# Effective electron mass, minimum direct gap and lattice parameter a for a set of crystals of space group I-4 that contain oxygen

Values of effective electron mass, minimum direct gap and lattice parameter a were computed with PBEsol in SIESTA for 9 crystals of space group I-4 that contain oxygen. They are listed below.

```
crystal    electron mass (mₑ)  minimum direct gap (eV)   a (Å)
BPO4                      1.1                     7.91  4.2815
LiGeBO4                   0.6                     4.75  4.5312
Hf2SiGeO8                 1.1                     4.45  4.7898
AgSiBO4                   0.5                     3.03  4.7534
LiSnBO4                   0.6                     2.95  4.7461
AgGeBO4                   0.4                     2.00  4.8843
LiPbBO4                   0.6                     1.59  4.8526
SiGeSn2O8                 0.2                     1.16  4.7908
AgSnBO4                   0.3                     0.90  5.1386
```

There is a tendency for the minimum direct gap to be larger in crystals whose effective electron mass is larger. The trend is broken by LiPbBO4 and AgSiBO4. With 0.6 mₑ, LiPbBO4 has a larger effective electron mass than AgSiBO4 with 0.5 mₑ, but the minimum direct gap of LiPbBO4 (1.59 eV) is smaller than that of AgSiBO4 (3.03 eV). For the 3 crystals that contain tin, the mean effective electron mass is 0.4 mₑ. The rest have a mean of 0.7 mₑ.